This table gives calculated values of the net spin moment per atom, degree of spin polarisation near the Fermi level and density of states near the Fermi level for 11 crystals of four elements. All values come from LDA calculations run in FLEUR. Before these calculations, the structures had been relaxed with another method, PBE.

\begin{tabular}{lrrrr}
\hline
crystal & structure & net moment per atom (μB) & degree of spin polarisation (\%) & DOS within 0.2 eV of the Fermi level (states/eV per atom) \\
\hline
Ba2FeMoO6 & Fm-3m & 0.4 & 100.0 & 0.2 \\
Zr2HfCrN4 & R3m & 0.2 & 24.8 & 0.3 \\
FeCo2NiB4 & Pm & 0.0 & 14.4 & 0.3 \\
ZrInFeAu & P4mm & 0.3 & 3.3 & 0.6 \\
LaMnSbO & P4/nmm & 0.8 & 1.3 & 0.8 \\
ZrMnInAu & P4mm & 0.6 & 42.5 & 0.9 \\
Co2PdIrGe2 & P-6m2 & 0.3 & 40.1 & 1.0 \\
CoNi2Cu4Pt & P4mm & 0.3 & 60.7 & 1.1 \\
YFe2ReSi2 & Cmmm & 0.4 & 19.5 & 1.1 \\
AlFeNiPt & F-43m & 0.8 & 59.4 & 1.1 \\
Co2NiPdPt2 & C2/m & 0.9 & 55.5 & 1.2 \\
\hline
\end{tabular}

No clear connection between the degree of spin polarisation near the Fermi level and the density of states near the Fermi level can be seen in this table. Of all crystals in the table, Ba2FeMoO6 has the highest degree of spin polarisation near the Fermi level (100.0 %), and LaMnSbO has the lowest degree of spin polarisation near the Fermi level (1.3 %).